The table below lists the maximum gap near the Fermi level and maximum atomic spin moment of 12 point defects in crystals that contain chlorine, which I calculated with PBE in CP2K 2026.2. The geometries came from an earlier relaxation with PBEsol.

```
crystal     crystal structure                                                                              defect  max. gap near the Fermi level (eV)  max. spin moment of an atom (μB)
Cr3AlCl4O4                  –                                   Cr vacancy (6-fold site), sheet, cell of 23 atoms                                 0.3                              2.70
RbNiCl3              P6_3/mmc                                                        Rb vacancy, cell of 29 atoms                                 1.0                              1.30
Ba2PCl                   R-3m                                                                             14.3% O                                 1.4                              0.18
Sr2NCl                   R-3m                Sr vacancy, +1% biaxial strain in the (0001) plane, cell of 27 atoms                                 1.9                              0.67
ZnCl2                   I-42d                                                          Au-doped, cell of 30 atoms                                 2.0                              0.36
Ba2CuClO2                R-3m                                                        Cu vacancy, cell of 23 atoms                                 2.6                              0.14
Na2HCl                   R-3m                Te-doped, −0.8% biaxial strain in the (0001) plane, cell of 28 atoms                                 2.9                              0.79
K4BrCl3                  R-3m  Cl vacancy (site 2 of 2), +1% biaxial strain in the (0001) plane, cell of 31 atoms                                 3.6                              0.19
LaB2ClO4                  P-1                                                           N-doped, cell of 32 atoms                                 3.7                              0.90
Cs2BrCl                P4/mmm               Br vacancy, +1.2% biaxial strain in the (001) plane, cell of 31 atoms                                 3.8                              0.14
KCl                 rock salt                                                          Se-doped, cell of 32 atoms                                 3.9                              0.93
LiCl                     Immm                 Se-doped, +1.6% biaxial strain in the (110) plane, cell of 32 atoms                                 4.6                              0.84
```

Plotting the maximum atomic spin moment against the maximum gap near the Fermi level for these crystals gave no clear pattern. The 3 crystals that contain oxygen had a mean maximum atomic spin moment of 1.25 μB, against 0.60 μB for the rest.